### Table of work function and mean nearest-neighbour distance for films that contain silicon

Below are work function and mean nearest-neighbour distance of 14 films that contain silicon. All values were calculated with PBEsol in Quantum ESPRESSO 7.5.

| crystal | crystal structure | film | work function (eV) | mean nearest-neighbour distance (Å) |
|---|---|---|---|---|
| Ca2LiMgSi2(010) | – | 9 Å, Li at the surface | 3.4 | 2.78 |
| HfTiSi2(010) | – | 8 Å, Hf at the surface | 3.6 | 2.62 |
| ZrPtSi(001) | Pnma | 7.5 Å | 4.0 | 2.55 |
| ScNbSi4(110) | F222 | 6.4 Å | 4.1 | 2.47 |
| NbSi2(001) | I4/mmm | 8.2 Å | 4.2 | 2.53 |
| VSi2(0001) | P6_222 | 10.6 Å | 4.2 | 2.47 |
| NiPdSi2(010) | Pmc2_1 | 11.7 Å | 4.4 | 2.33 |
| CoSi(001) | P2_13 | 6.6 Å | 4.6 | 2.28 |
| TiSiGe(110) | F222 | 6.3 Å | 4.7 | 2.45 |
| TiNiSi2(100) | Pmmn | 3.8 Å | 4.7 | 2.33 |
| SiGe2C(010) | Cm | 7.9 Å | 4.8 | 2.05 |
| Ni3SiGe2(100) | – | 8 Å, Si at the surface | 4.8 | 2.31 |
| IrSi(001) | Pnma | 6.3 Å | 4.9 | 2.37 |
| CoSi2(311) | fluorite | 9.6 Å | 5.0 | 2.27 |

Mean nearest-neighbour distance spans from 2.05 Å for SiGe2C(010) to 2.78 Å for Ca2LiMgSi2(010). A larger work function generally goes with a smaller mean nearest-neighbour distance here, though not in every case. IrSi(001) and CoSi(001) go against this: IrSi(001) has the larger work function (4.9 eV against 4.6 eV) but the larger mean nearest-neighbour distance (2.37 Å against 2.28 Å). TiSiGe(110) is another exception: its work function is larger than that of NiPdSi2(010) (4.7 eV against 4.4 eV), yet its mean nearest-neighbour distance is larger (2.45 Å against 2.33 Å).